# Minimum optical phonon frequency and mean nearest-neighbour distance across crystals of space group P-3m1 that contain tellurium

The table lists minimum optical phonon frequency and mean nearest-neighbour distance for 8 crystals of space group P-3m1 that contain tellurium, all computed with r2SCAN+rVV10 in the unnamed plane-wave code.

| crystal | min. optical phonon at Γ (cm⁻¹) | mean nearest-neighbour distance (Å) |
|---|---|---|
| Ba2Bi2Te5 | -48.68 | 3.244 |
| Sr2Bi2Te5 | -37.09 | 3.168 |
| Pb2Bi2Te5 | 23.40 | 3.071 |
| GeBi4Te7 | 11.59 | 3.058 |
| Ge2As2Te5 | -75.00 | 2.886 |
| Sc4GeTe7 | 15.85 | 2.882 |
| In2Ge2Te5 | 26.84 | 2.875 |
| PtSnTe4 | 29.15 | 2.839 |

A higher minimum optical phonon frequency usually goes with a smaller mean nearest-neighbour distance. Compare Sr2Bi2Te5 and Ge2As2Te5: the minimum optical phonon frequency of Sr2Bi2Te5 is higher (-37.09 cm⁻¹ against -75.00 cm⁻¹), while its mean nearest-neighbour distance is larger (3.168 Å against 2.886 Å). Ba2Bi2Te5 tops the table in mean nearest-neighbour distance with 3.244 Å, while PtSnTe4 sits at the bottom with 2.839 Å.

A negative frequency in this table stands for an imaginary one, so the structure is not stable in this form.